The electron affinity and band gap of sheets that contain oxygen

This table gathers the electron affinity and band gap of 11 sheets that contain oxygen, all computed at the LDA level with Quantum ESPRESSO 7.5. All structures entered the calculations already relaxed, the relaxation having been done with rev-vdW-DF2.

\begin{tabular}{lrrr}
\hline
crystal & form & electron affinity (eV) & band gap (eV) \\
\hline
PbHClO & 2 layers & 3.415 & 2.78 \\
GePbO2 & 2 layers & 2.880 & 1.90 \\
MoO3 & single layer & 7.120 & 1.62 \\
PbO & single layer & 2.326 & 2.57 \\
WBr2O2 & single layer & 6.417 & 0.57 \\
SnO & 3 layers & 3.935 & 0.67 \\
PdSeO3 & single layer & 4.444 & 1.02 \\
SnPbO2 & 4 layers & 4.144 & 0.86 \\
CrBrO & 2 layers & 5.111 & 0.18 \\
ZnPtO2 & 3 layers & 5.343 & 0.66 \\
GeSnO2 & single layer & 4.155 & 1.70 \\
\hline
\end{tabular}

Where the electron affinity is larger, the band gap is generally smaller. The tendency does not hold everywhere. For MoO3, the electron affinity is 7.120 eV, above the 3.935 eV of SnO, but the band gap of MoO3, 1.62 eV, is larger than that of SnO, 0.67 eV. Averaged over the 4 crystals that contain lead, the band gap is 2.03 eV. For the remainder, the average is 0.92 eV.